This table holds the mean nearest-neighbour distance and surface energy of 14 films that contain iridium, calculated with MACE-MPA-0 in MACE.

| crystal | crystal structure | film | mean nearest-neighbour distance (Å) | surface energy (J/m²) |
|---|---|---|---|---|
| Pt2Ir(001) | Immm | 16.7 Å | 2.723 | 1.98 |
| PtIr(100) | C2/m | 9.0 Å | 2.672 | 1.96 |
| BaIrGe(100) | P4/nmm | 4.2 Å | 2.665 | 0.67 |
| PdIr(110) | P4/mmm | 9.7 Å | 2.652 | 2.11 |
| CuIr(110) | P4/mmm | 11.3 Å | 2.600 | 1.91 |
| VIr3(311) | Cu3Au type | 6.9 Å | 2.559 | 2.99 |
| Ni2CuIr(110) | Pmmm | 8.5 Å | 2.543 | 1.80 |
| Al6Co2CuIr3(10-10) | P-3m1 | 7.3 Å | 2.483 | 2.08 |
| PtIrGe2(100) | Pmn2_1 | 7.3 Å | 2.461 | 1.28 |
| ScIrSi3(100) | I4mm | 6.1 Å | 2.441 | 1.19 |
| Co3IrRu(110) | I4mm | 3.7 Å | 2.407 | 2.57 |
| IrSi(001) | Pnma | 6.3 Å | 2.392 | 2.13 |
| CoIrSiGe(100) | P2_1 | 13.8 Å | 2.335 | 1.43 |
| RhIrO4(010) | Cmmm | 9.5 Å | 1.965 | 0.79 |

I get the highest surface energy for VIr3(311), at 2.99 J/m², and the lowest surface energy for BaIrGe(100), at 0.67 J/m². There is no clear tendency linking mean nearest-neighbour distance and surface energy among these entries. VIr3(311) and Ni2CuIr(110) have nearly the same mean nearest-neighbour distance (2.559 Å and 2.543 Å) but clearly different surface energies: 2.99 J/m² and 1.80 J/m².